**Crystals of space group P-3m1 that contain nitrogen and their calculated lattice parameter a and net spin moment per atom**

The table below lists the lattice parameter a and net spin moment per atom of 17 crystals of space group P-3m1 that contain nitrogen, calculated with PBE in VASP.

```
crystal,a (Å),net moment per atom (μB)
HfCrN2,3.0560,0.60
ZrCrN2,3.0637,0.59
Hf4Cr2CN,3.1696,0.58
Hf4Cr2BN,3.1896,0.54
Ti4Cr2CN,2.9601,0.53
Zr3HfCr2N6,3.1114,0.41
Ti2CrCN2,3.0186,0.40
Zr2CrCN2,3.2192,0.39
Ti2CrN3,2.9992,0.37
Hf2TiCrN4,3.0677,0.30
HfVN2,3.0057,0.29
Ti2CrWN4,2.8673,0.26
Cr2CN,3.3367,0.25
Nb2CrWN4,2.8989,0.14
ZrHfVN3,3.1595,0.12
Sc5NiN6,3.1762,0.08
CrWN2,2.8054,0.03
```

A comparison of the lattice parameter a with the net spin moment per atom reveals no clear trend for the crystals listed. The net spin moment per atom ranges from 0.03 μB for CrWN2 to 0.60 μB for HfCrN2.